Crystals that contain aluminium: band gaps

I calculated the band gaps of 9 crystals that contain aluminium with PBE in GPAW, and the table below lists the results. Geometries: relaxed earlier with PBEsol, then kept fixed for these calculations. Mean atomic masses follow from the formulas alone.

| crystal | mean atomic mass (u) | band gap (eV) |
|---|---|---|
| Nb6AlAs (Pm-3) | 82.4 | 0.000 |
| Y2AlSi2Sn (C2/m) | 63.3 | 0.000 |
| LiTaAlP3 (Ama2) | 51.3 | 0.000 |
| Sc2ZnAl (P4/mmm) | 45.6 | 0.000 |
| Al4GaAsP4 (I-4) | 37.6 | 1.560 |
| Al3InN4 (C2/m) | 31.5 | 1.925 |
| Sc2AlN3 (Immm) | 26.5 | 0.499 |
| Sc2AlBN4 (Pm) | 23.0 | 0.276 |
| Al2O3 (Pbcn) | 20.4 | 5.501 |

I see a tendency for the band gap to be smaller where the mean atomic mass is higher. I note Al4GaAsP4 as an exception. Against Sc2AlBN4, it has the higher mean atomic mass (37.6 u against 23.0 u), while its band gap is larger (1.560 eV against 0.276 eV).

PBE tends to give band gaps smaller than the measured values.